### Point defects in crystals that contain sulfur and their calculated maximum atomic spin moment and gap between filled and empty levels

Listed below are the maximum atomic spin moment and gap between filled and empty levels of 13 point defects in crystals that contain sulfur. The values were calculated with CP2K 2026.2 at the LDA level. The geometries used here were obtained from an earlier relaxation with PBE.

```
crystal,crystal structure,defect,max. spin moment of an atom (μB),gap between filled and empty levels (eV)
Cr4AlCuS8,F-43m,"Cd-doped, cell of 28 atoms",3.21,0.000
ZnCr2S4,spinel,"Sb-doped, cell of 28 atoms",3.25,0.000
FeBiSO2,P4mm,"Bi-on-Fe antisite, cell of 30 atoms",3.81,0.000
Rb2TeS,P3,"Bi-doped, cell of 36 atoms",0.67,0.000
SnPbSeS,R3m,"Sn-on-Se antisite, cell of 28 atoms",0.00,0.000
Cd7Se2S5,R3m,"Cd vacancy (site 4 of 7), cell of 41 atoms",0.00,0.000
Cd3SeS2,P3m1,"Mn-doped, cell of 36 atoms",4.60,0.052
NaBiS2,R-3m,"S-on-Bi antisite, cell of 28 atoms",0.38,0.060
Mg6ZnS7,R-3m,"S-on-Mg antisite (site 3 of 3), cell of 42 atoms",1.04,0.072
CsGaS2,C2/c,"Cs interstitial, cell of 33 atoms",0.42,0.080
GeSnS2,–,"25% Al, sheet",0.53,0.176
MnS,I-4m2,"O interstitial, cell of 33 atoms",4.38,0.207
AlInHgSe2S2,C2,"In vacancy, cell of 34 atoms",0.44,0.339
```

The maximum atomic spin moment and the gap between filled and empty levels of the listed crystals do not appear to be correlated in any clear way.